Below, 12 crystals of space group P422 are listed together with their bulk modulus, lattice parameter a and formation energy. All values were obtained from calculations with PET-OMat-S in UPET.

```
crystal,bulk modulus (GPa),a (Å),formation energy (eV/atom)
Ta8NiPt3,223.69,6.357,-0.383
Ta8CoNi3,205.63,6.193,-0.240
Nb8Ni2SiSb,172.09,6.274,-0.171
Hf8Al3Ge,114.17,6.741,-0.375
Mn2In8CuAu,70.79,6.755,-0.001
TaVS8,65.78,5.442,-0.482
In8Ni2AgAu,65.60,6.756,-0.073
ZrWSe8,50.16,5.990,-0.491
TaVSe8,47.57,5.938,-0.446
TiWTe8,32.09,6.577,-0.207
ZrMoTe8,26.34,6.621,-0.352
WSnTe8,16.42,6.565,0.046
```

A higher formation energy is in general accompanied by a larger lattice parameter a. One departure is seen for Nb8Ni2SiSb, whose formation energy of −0.171 eV/atom is higher than the −0.375 eV/atom of Hf8Al3Ge, while its lattice parameter a of 6.274 Å is smaller than the 6.741 Å of Hf8Al3Ge. With 0.046 eV/atom, the formation energy of WSnTe8 is the highest in the table. That of ZrWSe8, −0.491 eV/atom, is the lowest.